The table lists the density and band gap of 6 crystals of space group Cm, which we calculate with PBE in the unnamed plane-wave code.

```
crystal      density (g/cm³)  band gap (eV)
Ta3SeS3                9.318            0.0
Ti4Mo4C5               6.704            0.0
SiGePb                 6.059            0.0
Sc2GeSnTe5             5.485            0.5
GaIn5As6               5.298            0.0
Zn3CdTe2SeS            5.185            0.7
```

Crystals with a higher density mostly have a smaller band gap. One exception involves Sc2GeSnTe5 and GaIn5As6. The density of Sc2GeSnTe5 is higher (5.485 g/cm³ against 5.298 g/cm³), but its band gap is larger (0.5 eV against 0.0 eV). The density reaches its maximum for Ta3SeS3 (9.318 g/cm³) and its minimum for Zn3CdTe2SeS (5.185 g/cm³).